# Calculated ionisation energy, electron affinity and minimum direct gap of films that contain oxygen

Calculated values of the ionisation energy, electron affinity and minimum direct gap are reported here for 8 films that contain oxygen. All calculations were carried out in SIESTA at the PBE level. The structures used here had been relaxed beforehand with PBEsol.

```
crystal        crystal structure                    film  ionisation energy (eV)  electron affinity (eV)  minimum direct gap (eV)
Al2O3(0001)                    –  9 Å, Al at the surface                   6.669                     1.7                      5.0
WSiO4(110)                I4_1md                   8.7 Å                   4.721                     4.4                      0.4
MgO(110)               rock salt                   8.9 Å                   4.359                     2.3                      2.1
ZrO2(100)                      –   8 Å, O at the surface                   7.142                     3.6                      3.6
ZrHfO4(010)               P2_1/m                   3.6 Å                   5.914                     2.3                      3.7
AlGaO3(0001)                 R-3                   4.4 Å                   5.939                     3.0                      3.0
La3YO6(010)                   Cm                   5.8 Å                   3.563                     0.5                      3.1
AlAuO2(11-20)               R-3m                   7.2 Å                   4.525                     3.8                      0.7
```

Where the electron affinity is larger, the minimum direct gap is mostly smaller. This tendency is not followed by ZrO2(100) and MgO(110). Although ZrO2(100) has the larger electron affinity (3.6 eV, compared with 2.3 eV for MgO(110)), its minimum direct gap of 3.6 eV is larger than the 2.1 eV of MgO(110). The minimum direct gap ranges from 0.4 eV for WSiO4(110) to 5.0 eV for Al2O3(0001).